Below are change in volume per atom, distance to the site's neighbours and maximum gap near the Fermi level for 11 point defects in crystals that contain aluminium. These are calculated values, obtained with LDA in the unnamed plane-wave code.

```
crystal     crystal structure                      defect  change in volume (%)  mean distance to neighbours (Å)  max. gap near the Fermi level (eV)
Sr2TaAlO6               Fm-3m                     8.33% S                   8.3                           2.3371                                2.55
Al2O3                    R-3c  Er-doped, cell of 40 atoms                   3.6                           2.1531                                3.73
ScAlGaInO6                 R3  Zr-doped, cell of 40 atoms                   1.1                           2.1124                                3.15
AlGaIn2O6               P-6m2  Zn-doped, cell of 40 atoms                   1.0                           1.9772                                1.77
AlGaO3                    R3c                    12.5% Si                   0.8                           1.8131                                3.92
Al2Ga2As3P                R3m  Ge-doped, cell of 32 atoms                   0.6                           2.4349                                0.57
YScAl2O6                   R3  Ge-doped, cell of 40 atoms                   0.0                           2.0928                                2.70
Al2GaP3                  P3m1  Zn-doped, cell of 24 atoms                  -0.3                           2.3272                                1.23
GaAlP2                    R3m                    14.3% Si                  -1.0                           2.2696                                1.37
Al2AsP                   P3m1  Be-doped, cell of 48 atoms                  -1.2                           2.2338                                1.09
AlGaBi2O6                  R3  Ti-doped, cell of 40 atoms                  -1.6                           2.1117                                2.68
```

Of all crystals listed, AlGaO3 with 12.5% Si has the largest maximum gap near the Fermi level (3.92 eV) and Ge-doped Al2Ga2As3P the smallest (0.57 eV). Where the maximum gap near the Fermi level is larger, the distance to the site's neighbours is mostly smaller. The tendency does not hold for Er-doped Al2O3 and Zn-doped AlGaIn2O6. Here Er-doped Al2O3 has the larger maximum gap near the Fermi level, 3.73 eV against 1.77 eV, but a larger distance to the site's neighbours, 2.1531 Å against 1.9772 Å. The same happens for Sr2TaAlO6 with 8.33% S and Be-doped Al2AsP. Of the two, Sr2TaAlO6 with 8.33% S has the larger maximum gap near the Fermi level (2.55 eV vs. 1.09 eV). Its distance to the site's neighbours is still larger (2.3371 Å vs. 2.2338 Å).